### A table of computed Poisson's ratio, maximum zone-centre phonon frequency without LO shift and shear modulus for crystals of space group R3m

Computed values of the Poisson's ratio, maximum zone-centre phonon frequency without LO shift and shear modulus are given for 9 crystals of space group R3m. We used PET-OMat-S within UPET.

| crystal | Poisson's ratio | max. phonon at Γ, no LO shift (cm⁻¹) | shear modulus (GPa) |
|---|---|---|---|
| Ga4In3Sb7 | 0.2695 | 203.61 | 21.36 |
| CoCuPt2 | 0.3216 | 261.70 | 80.75 |
| AlIn3SbAs3 | 0.2799 | 299.68 | 24.12 |
| Al2Cu2Pt | 0.3413 | 320.98 | 44.71 |
| Zn4CdS5 | 0.3049 | 331.82 | 29.11 |
| GaAlAs2 | 0.2401 | 347.13 | 39.63 |
| Al2SbAs | 0.2602 | 348.88 | 32.03 |
| Mg4Hg4Se3S5 | 0.3482 | 354.83 | 16.18 |
| BeHgS2 | 0.3057 | 581.01 | 28.00 |

- The table gives no clear link between the maximum zone-centre phonon frequency without LO shift and the shear modulus.
- The maximum zone-centre phonon frequency without LO shift spans from 203.61 cm⁻¹ for Ga4In3Sb7 to 581.01 cm⁻¹ for BeHgS2.
- We separate the 3 crystals that contain sulfur from the rest. Their mean maximum zone-centre phonon frequency without LO shift is 422.55 cm⁻¹, against 297.00 cm⁻¹ for the others.